**Computed values of band gap and mean nearest-neighbour distance for sheets that contain lead**

VASP calculations with r2SCAN provided the band gap and mean nearest-neighbour distance of the 9 sheets that contain lead in the table.

<table>
<tr><th>crystal</th><th>band gap (eV)</th><th>mean nearest-neighbour distance (Å)</th></tr>
<tr><td>TiPbTe2Se2</td><td>0.00</td><td>2.6756</td></tr>
<tr><td>HfPbTe2S2</td><td>0.00</td><td>2.6725</td></tr>
<tr><td>ZrHf2PbTe4S4</td><td>0.00</td><td>2.6654</td></tr>
<tr><td>PbSb2Te2Se2</td><td>0.15</td><td>2.9490</td></tr>
<tr><td>Ge6Pb2Se5S3</td><td>1.34</td><td>2.5162</td></tr>
<tr><td>GePb3TeSe2S</td><td>1.45</td><td>2.7239</td></tr>
<tr><td>SnPbSe2</td><td>1.68</td><td>2.7574</td></tr>
<tr><td>Pb8SeS7</td><td>2.04</td><td>2.6759</td></tr>
<tr><td>CdPb5O6</td><td>2.60</td><td>2.2511</td></tr>
</table>

The values show no systematic dependence of the band gap on the mean nearest-neighbour distance. The mean band gap is 0.32 eV for the 5 crystals that contain tellurium and 1.92 eV for the rest.